For 19 crystals that contain tungsten, the minimum optical phonon frequency and mean nearest-neighbour distance were calculated with EAM in LAMMPS. The values are collected in the following table.

| crystal | min. optical phonon at Γ (cm⁻¹) | mean nearest-neighbour distance (Å) |
|---|---|---|
| TaW2Mo3 (Pm) | 97.39 | 2.73 |
| AgW3 (Fm-3m) | 152.32 | 2.79 |
| TaW3 (Pm-3n) | 103.93 | 2.63 |
| Ag3W4 (Fmm2) | 11.45 | 2.75 |
| Ta5W3 (Im-3m) | 84.37 | 2.81 |
| Pt6WMo2 (C2/m) | 40.17 | 2.75 |
| Ta2Co9W (R3m) | 65.88 | 2.56 |
| Ta7W (P2/m) | 58.95 | 2.82 |
| TaW4 (C2/m) | 101.36 | 2.73 |
| W6Mo (C2/m) | 94.34 | 2.74 |
| Cu5W (P6_322) | -36.85 | 2.58 |
| TaW3 (P2/m) | 105.43 | 2.74 |
| Ti4W5 (P-3m1) | 102.39 | 2.75 |
| Ta3W2 (Fmmm) | 54.00 | 2.77 |
| Co3Pd3PtW (P-4m2) | 93.05 | 2.67 |
| Ta2W2Mo (I4mm) | 94.01 | 2.77 |
| Re2W5 (C2/m) | 87.49 | 2.66 |
| TaCoW (P3m1) | 41.57 | 2.68 |
| TaW2Mo (Pmmm) | 119.75 | 2.77 |

Of all entries, AgW3 shows the highest minimum optical phonon frequency and Cu5W the lowest, with values of 152.32 cm⁻¹ and -36.85 cm⁻¹. Within this set, the mean nearest-neighbour distance does not follow the minimum optical phonon frequency in any clear way.

Following common practice, the table gives imaginary phonon frequencies as negative numbers, and their presence means the structure is not stable in this form.